For 9 carbon vacancies in crystals that contain carbon, the table gives the density of states near the Fermi level, outward shift of the neighbours, defect formation energy and maximum shift of a host atom as obtained from r2SCAN calculations carried out with VASP 6.6.1.

\begin{tabular}{lrrrrrr}
\hline
crystal & crystal structure & defect & DOS within 0.4 eV of the Fermi level (states/eV per atom) & mean outward shift of neighbours (Å) & defect formation energy (eV) & max. shift of a host atom (Å) \\
\hline
TiTaC & P3m1 & C vacancy, cell of 26 atoms & 0.68 & 0.1 & 2.6 & 0.102 \\
Ta3Nb2CN4 & P3m1 & C vacancy, cell of 39 atoms & 0.24 & 0.0 & 2.1 & 0.038 \\
Ta3CN2 & R32 & C vacancy, cell of 23 atoms & 0.35 & 0.0 & 2.1 & 0.027 \\
HfNbCN & R3m & C vacancy, cell of 27 atoms & 0.35 & 0.1 & 2.0 & 0.096 \\
Hf2TiC3 & P-3m1 & C vacancy (next to 6 Hf), cell of 23 atoms & 0.20 & 0.1 & 1.8 & 0.067 \\
TaMo2Si2C5 & P3m1 & C vacancy (site 4 of 5), cell of 39 atoms & 0.48 & -0.2 & 1.8 & 0.440 \\
ZrTi2C3 & P-3m1 & C vacancy (next to 6 Ti), cell of 23 atoms & 0.23 & 0.1 & 1.2 & 0.085 \\
YC2 & I4/mmm & C vacancy, cell of 23 atoms & 0.23 & -0.5 & 0.6 & 0.504 \\
Si5C & P2/m & C vacancy, cell of 23 atoms & 0.18 & 0.3 & 0.4 & 1.849 \\
\hline
\end{tabular}

The highest density of states near the Fermi level in the table belongs to the C vacancy in TiTaC (0.68 states/eV per atom), the lowest to the C vacancy in Si5C (0.18 states/eV per atom). On the whole, the density of states near the Fermi level is higher where the defect formation energy is higher. The trend does not hold for the C vacancy in Ta3Nb2CN4 and the C vacancy in TaMo2Si2C5. With 2.1 eV, the C vacancy in Ta3Nb2CN4 has the higher defect formation energy (against 1.8 eV for the C vacancy in TaMo2Si2C5), but its density of states near the Fermi level is lower: 0.24 states/eV per atom against 0.48 states/eV per atom. The mean density of states near the Fermi level is 0.44 states/eV per atom for the 4 crystals that contain tantalum and 0.24 states/eV per atom for all other crystals in the table.

We treat the defects as neutral and give their energies for the exchange of atoms with the pure elements.